### Crystals of space group P6/mmm: density of states near the Fermi level, volume per atom and density

The following table covers 12 crystals of space group P6/mmm. The density of states near the Fermi level, volume per atom and density given there were calculated in the unnamed plane-wave code with r2SCAN.

```
crystal   DOS within 0.2 eV of the Fermi level (states/eV per atom)  volume per atom (Å³)  density (g/cm³)
BaSn5                                                         0.474                 31.91            6.339
Ni3CuSn2                                                      0.482                 15.87            8.319
LaIr3Si2                                                      0.235                 16.80           12.715
Ta4Cu3                                                        0.736                 15.14           14.330
LaIr5                                                         1.228                 17.79           17.109
YPt6B2                                                        0.271                 16.34           14.464
KAu2                                                          0.194                 27.92            8.585
In2Ni3Au                                                      0.777                 16.60           10.046
AgC6                                                          0.119                 13.90            3.072
SrB2                                                          0.447                 13.97            4.327
LaTiAl4                                                       0.574                 20.13            4.052
SrPt6B2                                                       0.257                 16.75           14.093
```

The largest volume per atom belongs to BaSn5 (31.91 Å³), and the smallest volume per atom to AgC6 (13.90 Å³). Across these crystals, the density and the volume per atom vary without any clear relation to each other. To obtain the density, one divides the mean atomic mass (in u) by the volume per atom (in Å³) and multiplies the result by 1.6605, which gives g/cm³.